The table below lists the minimum direct gaps of 14 crystals that contain zirconium, calculated with PBE in VASP. The mean atomic mass is included for comparison. It follows from the formula and was not calculated.

| crystal | structure | mean atomic mass (u) | minimum direct gap (eV) |
|---|---|---|---|
| ZrTiGe2O6 | P4mm | 38 | 2.9 |
| ZrHfPb2O6 | P4/mmm | 78 | 2.4 |
| ZrHfSi2O8 | Pmmm | 38 | 1.8 |
| CaZrSnPbO6 | F-43m | 55 | 3.2 |
| LiZrCuS3 | Cmcm | 43 | 0.5 |
| Li2ZrWO6 | R3 | 38 | 3.2 |
| ZrSi6C7 | I-4m2 | 25 | 0.7 |
| Zr5SiN8 | R-3m | 43 | 0.9 |
| MgZrO3 | C2/m | 33 | 4.1 |
| ZrHfS4 | P-4m2 | 66 | 0.9 |
| Zr3GeO8 | C2/m | 40 | 2.2 |
| BaZrS3 | Pnma | 65 | 1.1 |
| Ba3Zr2O7 | I4/mmm | 59 | 3.3 |
| SrZrAg2Te4 | Cmm2 | 113 | 1.4 |

- Among these crystals, MgZrO3 has the largest minimum direct gap, at 4.1 eV, and LiZrCuS3 the smallest, at 0.5 eV.
- In this table, the mean atomic mass and the minimum direct gap show no clear relation to each other.
- For the 8 crystals in the table that contain oxygen, the mean minimum direct gap comes to 2.9 eV. The remaining crystals have a mean of 0.9 eV.